The following table contains calculated values of the formation energy, density, lattice parameter a and Fermi velocity for 7 crystals of space group Fm-3m. The calculations were carried out in the unnamed code with HSE06.

<table>
<tr><th>crystal</th><th>formation energy (eV/atom)</th><th>density (g/cm³)</th><th>a (Å)</th><th>mean Fermi velocity (×10⁵ m/s)</th></tr>
<tr><td>TaMo3</td><td>-0.12</td><td>12.21</td><td>6.342</td><td>8.76</td></tr>
<tr><td>NbMo3</td><td>-0.09</td><td>9.96</td><td>6.332</td><td>8.57</td></tr>
<tr><td>VMo3</td><td>-0.11</td><td>9.53</td><td>6.182</td><td>8.13</td></tr>
<tr><td>Nb3Mo</td><td>-0.05</td><td>9.12</td><td>6.485</td><td>6.58</td></tr>
<tr><td>TiMo3</td><td>-0.07</td><td>9.11</td><td>6.256</td><td>6.36</td></tr>
<tr><td>Nb3Ru</td><td>-0.29</td><td>9.63</td><td>6.399</td><td>5.74</td></tr>
<tr><td>TiCu3</td><td>0.01</td><td>7.67</td><td>5.911</td><td>3.98</td></tr>
</table>

For most entries, a higher density is accompanied by a higher Fermi velocity. Nb3Ru and Nb3Mo run against this tendency. Although Nb3Ru has the higher density (9.63 g/cm³, compared with 9.12 g/cm³ for Nb3Mo), its Fermi velocity of 5.74 ×10⁵ m/s is lower than the 6.58 ×10⁵ m/s of Nb3Mo.